Table of crystals that contain phosphorus with density of states near the Fermi level, volume per atom and formation energy

The table below lists the density of states near the Fermi level, volume per atom and formation energy of 15 crystals that contain phosphorus, all calculated with PBE in VASP 6.6.1.

```json
[
  {"crystal": "AlBSbP (Pmm2)", "DOS within 0.2 eV of the Fermi level (states/eV per atom)": 0.302, "volume per atom (Å³)": 19.333, "formation energy (eV/atom)": 0.096},
  {"crystal": "LaPd2P2 (I4/mmm)", "DOS within 0.2 eV of the Fermi level (states/eV per atom)": 0.312, "volume per atom (Å³)": 17.787, "formation energy (eV/atom)": -1.017},
  {"crystal": "AlMo4P2C (P-3m1)", "DOS within 0.2 eV of the Fermi level (states/eV per atom)": 0.795, "volume per atom (Å³)": 14.126, "formation energy (eV/atom)": -0.257},
  {"crystal": "CsHf2P2 (I4/mmm)", "DOS within 0.2 eV of the Fermi level (states/eV per atom)": 0.482, "volume per atom (Å³)": 30.101, "formation energy (eV/atom)": -0.743},
  {"crystal": "Na4PI2N (P3m1)", "DOS within 0.2 eV of the Fermi level (states/eV per atom)": 0.222, "volume per atom (Å³)": 26.924, "formation energy (eV/atom)": -0.681},
  {"crystal": "BeGa2P2S (P-6m2)", "DOS within 0.2 eV of the Fermi level (states/eV per atom)": 0.163, "volume per atom (Å³)": 19.508, "formation energy (eV/atom)": -0.018},
  {"crystal": "MnNi2P (Heusler)", "DOS within 0.2 eV of the Fermi level (states/eV per atom)": 0.609, "volume per atom (Å³)": 11.540, "formation energy (eV/atom)": -0.197},
  {"crystal": "ZrHfCoP (Pm)", "DOS within 0.2 eV of the Fermi level (states/eV per atom)": 0.783, "volume per atom (Å³)": 16.432, "formation energy (eV/atom)": -0.948},
  {"crystal": "Nb4BPSe2 (P-3m1)", "DOS within 0.2 eV of the Fermi level (states/eV per atom)": 0.556, "volume per atom (Å³)": 16.532, "formation energy (eV/atom)": -0.676},
  {"crystal": "ZrHfNiP (Pm)", "DOS within 0.2 eV of the Fermi level (states/eV per atom)": 0.684, "volume per atom (Å³)": 16.535, "formation energy (eV/atom)": -1.001},
  {"crystal": "AlBiAsP (P3m1)", "DOS within 0.2 eV of the Fermi level (states/eV per atom)": 0.125, "volume per atom (Å³)": 28.402, "formation energy (eV/atom)": -0.072},
  {"crystal": "TaRuP2 (Pmm2)", "DOS within 0.2 eV of the Fermi level (states/eV per atom)": 0.503, "volume per atom (Å³)": 14.662, "formation energy (eV/atom)": -0.607},
  {"crystal": "VMoP2 (Imm2)", "DOS within 0.2 eV of the Fermi level (states/eV per atom)": 0.541, "volume per atom (Å³)": 13.936, "formation energy (eV/atom)": -0.761},
  {"crystal": "Fe3NiP4 (Cm)", "DOS within 0.2 eV of the Fermi level (states/eV per atom)": 0.539, "volume per atom (Å³)": 11.302, "formation energy (eV/atom)": -0.363},
  {"crystal": "TiTa3P4 (Pm-3m)", "DOS within 0.2 eV of the Fermi level (states/eV per atom)": 0.713, "volume per atom (Å³)": 16.075, "formation energy (eV/atom)": -0.609}
]
```

As a rough rule, crystals with a larger volume per atom here tend to have a lower density of states near the Fermi level, though not in every case. Compare ZrHfCoP with Fe3NiP4. Although ZrHfCoP has the larger volume per atom, 16.432 Å³ against 11.302 Å³, its density of states near the Fermi level of 0.783 states/eV per atom is higher than that of Fe3NiP4, 0.539 states/eV per atom. ZrHfNiP and TaRuP2 are also an exception. The volume per atom of ZrHfNiP (16.535 Å³) is larger than that of TaRuP2 (14.662 Å³), and still the density of states near the Fermi level of ZrHfNiP (0.684 states/eV per atom) is higher than the 0.503 states/eV per atom of TaRuP2.